## Computed band gaps for crystals that contain antimony

This table brings together 12 crystals that contain antimony and reports their band gaps, which we compute with r2SCAN0 in VASP 6.6.1. The crystal structures rest on a relaxation with PBE+D3(BJ), carried out before the present calculations. Unlike the other columns, the mean atomic mass needs no calculation, since the formula fixes it.

```
crystal             band gap (eV)  mean atomic mass (u)
BiSbTe2Se (R3m)              0.98                   133
BiSbTe3 (P2/m)               1.27                   143
BiSbTe3 (R3m)                0.90                   143
Sb2Te2Se (R3m)               0.82                   116
Bi3SbTe6 (Pm)                1.41                   151
BiSbS3 (R3m)                 1.54                    85
SbAsTe2Se (P2_1/m)           0.00                   106
BiSbTe2Se (Cm)               1.17                   133
Sb2Te3 (C2/m)                1.08                   125
Al2Sb4As3P3 (P3m1)           0.00                    72
ScSbTe2Se (P2_1/m)           1.96                   100
BiSb3Te6 (Pm)                1.19                   134
```

The band gap and the mean atomic mass show no clear relation in this table.

These calculations leave open whether every crystal listed here can be made. Some exist only on paper.